Calculated ionisation energy, band gap and electron affinity are given for 12 films that contain aluminium. The calculations were done with HSE06@PBE in GPAW 26.7.0. Relaxation of the structures was done beforehand, with r2SCAN.

| crystal | crystal structure | film | ionisation energy (eV) | band gap (eV) | electron affinity (eV) |
|---|---|---|---|---|---|
| InAlN2(11-20) | R3m | 9.9 Å | 5.96 | 1.9 | 4.0 |
| Al2InP3(100) | Imm2 | 4.0 Å | 6.33 | 3.0 | 3.4 |
| AlB2N3(010) | Cc | 8.0 Å | 6.13 | 3.7 | 2.4 |
| AlInSbP(11-20) | R3m | 6.5 Å | 5.44 | 1.0 | 4.4 |
| AlIn2As3(100) | I-4m2 | 6.3 Å | 5.36 | 0.9 | 4.4 |
| InAlSb2(11-20) | R3m | 9.0 Å | 5.01 | 1.4 | 3.7 |
| AlGaInAs3(10-10) | P6_3mc | 10.6 Å | 5.19 | 1.5 | 3.7 |
| TaAlO4(100) | C2/m | 17.4 Å | 8.80 | 5.7 | 3.1 |
| Al2InAs3(11-20) | P3m1 | 8.2 Å | 5.61 | 1.9 | 3.8 |
| AlGa2As3(11-20) | P3m1 | 6.0 Å | 5.55 | 0.9 | 4.6 |
| Al4AsP3(010) | Cm | 7.9 Å | 6.09 | 2.1 | 4.0 |
| AlAs(11-20) | wurtzite | 6.0 Å | 5.90 | 1.8 | 4.1 |

The band gap and the ionisation energy tend to rise together. A larger band gap is mostly found with a higher ionisation energy. Against this tendency, the ionisation energy of AlGaInAs3(10-10) (5.19 eV) is lower than that of AlGa2As3(11-20) (5.55 eV), although AlGaInAs3(10-10) has a larger band gap (1.5 eV against 0.9 eV). Averaged over the 6 crystals that contain arsenic, the band gap is 1.5 eV. Averaged over the others, it is 2.8 eV.